Calculated effective electron mass, mean nearest-neighbour distance and density of crystals of space group R3m that contain nitrogen

Listed below are the effective electron mass, mean nearest-neighbour distance and density of 6 crystals of space group R3m that contain nitrogen, as calculated with r2SCAN in VASP 6.6.1.

| crystal | electron mass (mₑ) | mean nearest-neighbour distance (Å) | density (g/cm³) |
|---|---|---|---|
| AgNO3 | 0.89 | 1.533 | 4.65 |
| B5P3N2 | 0.43 | 1.740 | 3.09 |
| Al5B2N7 | 0.39 | 1.744 | 3.29 |
| Ga5B2N7 | 0.26 | 1.777 | 5.62 |
| In5B2N7 | 0.07 | 1.900 | 6.36 |
| Al2Ga2InN5 | 0.21 | 1.931 | 5.32 |

The largest effective electron mass in the table is found for AgNO3 (0.89 mₑ), and the smallest effective electron mass for In5B2N7 (0.07 mₑ). Crystals with a larger mean nearest-neighbour distance tend to have a smaller effective electron mass.

An exception to this tendency is provided by Al2Ga2InN5 and In5B2N7: Al2Ga2InN5 has the larger mean nearest-neighbour distance of the two (1.931 Å against 1.900 Å), yet its effective electron mass (0.21 mₑ) is larger than that of In5B2N7 (0.07 mₑ). Along the series Al5B2N7 0.39 mₑ, Ga5B2N7 0.26 mₑ, In5B2N7 0.07 mₑ, in which one element is replaced by the next member of its group, the effective electron mass falls at each step.